For 8 crystals that contain boron, formation energy and minimum direct gap as calculated with PBE using SIESTA.

```
crystal      structure  formation energy (eV/atom)  minimum direct gap (eV)
BN         zinc blende                       -1.44                    8.853
AlBN2             P3m1                       -1.13                    4.971
GaInBN3             Cm                       -0.25                    1.315
Al2In3BN6           Cm                       -0.49                    0.945
YSc4B2N7            Cm                       -1.47                    0.833
BNO2              Pmm2                       -0.81                    0.314
Al2InB3N6         P3m1                       -0.70                    0.786
BAs           wurtzite                       -0.02                    2.163
```

Formation energy shows no clear dependence on minimum direct gap among these crystals. The highest formation energy belongs to BAs at -0.02 eV/atom, the lowest formation energy to YSc4B2N7 at -1.47 eV/atom.